## Computed surface energy, mean nearest-neighbour distance and work function for a set of films that contain arsenic

This table contains 8 films that contain arsenic. For each, the surface energy, mean nearest-neighbour distance and work function were calculated with PBE in CP2K 2026.2.

<table>
<tr><th>crystal</th><th>crystal structure</th><th>film</th><th>surface energy (J/m²)</th><th>mean nearest-neighbour distance (Å)</th><th>work function (eV)</th></tr>
<tr><td>CaNi2As2(100)</td><td>I4/mmm</td><td>8.2 Å</td><td>0.931</td><td>2.4603</td><td>3.91</td></tr>
<tr><td>TaAs(110)</td><td>I4_1md</td><td>4.9 Å</td><td>1.482</td><td>2.6065</td><td>4.60</td></tr>
<tr><td>NbAs(100)</td><td>I4_1md</td><td>8.6 Å</td><td>2.237</td><td>2.5901</td><td>4.62</td></tr>
<tr><td>RuAs2(100)</td><td>Pnnm</td><td>8.2 Å</td><td>1.955</td><td>2.4257</td><td>4.65</td></tr>
<tr><td>NiAs2(100)</td><td>Pnnm</td><td>9.3 Å</td><td>1.168</td><td>2.3217</td><td>4.71</td></tr>
<tr><td>Ta2AsP(010)</td><td>Imm2</td><td>8.5 Å</td><td>2.606</td><td>2.5327</td><td>4.81</td></tr>
<tr><td>AlNiPtAs(100)</td><td>Pmn2_1</td><td>5.6 Å</td><td>1.260</td><td>2.4060</td><td>4.90</td></tr>
<tr><td>BAs(110)</td><td>zinc blende</td><td>5.1 Å</td><td>1.471</td><td>2.0585</td><td>5.54</td></tr>
</table>

The work function ranges from 3.91 eV for CaNi2As2(100) to 5.54 eV for BAs(110). Ordering the crystals by mean nearest-neighbour distance shows that the work function is generally smaller where the mean nearest-neighbour distance is larger. NbAs(100) and CaNi2As2(100) depart from this tendency. The mean nearest-neighbour distance of NbAs(100) is larger (2.5901 Å against 2.4603 Å), but its work function is larger (4.62 eV against 3.91 eV). A further exception concerns Ta2AsP(010) and RuAs2(100): Ta2AsP(010) has the larger mean nearest-neighbour distance (2.5327 Å against 2.4257 Å), yet its work function is larger (4.81 eV against 4.65 eV).